Calculated minimum direct gap and density for crystals that contain arsenic

The table below lists the minimum direct gap and density of 11 crystals that contain arsenic, all calculated with r2SCAN in the unnamed plane-wave code.

```
crystal,structure,minimum direct gap (eV),density (g/cm³)
Al2InAs2P,P3m1,1.96,4.06
AlGaIn2AsP3,Cm,1.29,4.36
Ga4SbAsP2,I-42m,0.99,4.89
TaNbAs2O10,Pm,1.14,5.56
NaScZn4As4,P2/m,0.36,5.36
Ga5As4P,Imm2,1.20,5.08
Ga2AsP,Cm,1.60,4.75
ZnSnAsP,R3m,0.24,5.02
Al2GaAs3,P3m1,1.60,4.22
In2AsP,R3m,0.47,5.14
Al5GaAs6,P3m1,1.79,3.96
```

Compare the minimum direct gap with the density: where the first is larger, the second is usually lower. TaNbAs2O10 and ZnSnAsP go against this. The minimum direct gap is larger for TaNbAs2O10 (1.14 eV) than for ZnSnAsP (0.24 eV), whereas the density of TaNbAs2O10, 5.56 g/cm³, is higher than that of ZnSnAsP, 5.02 g/cm³.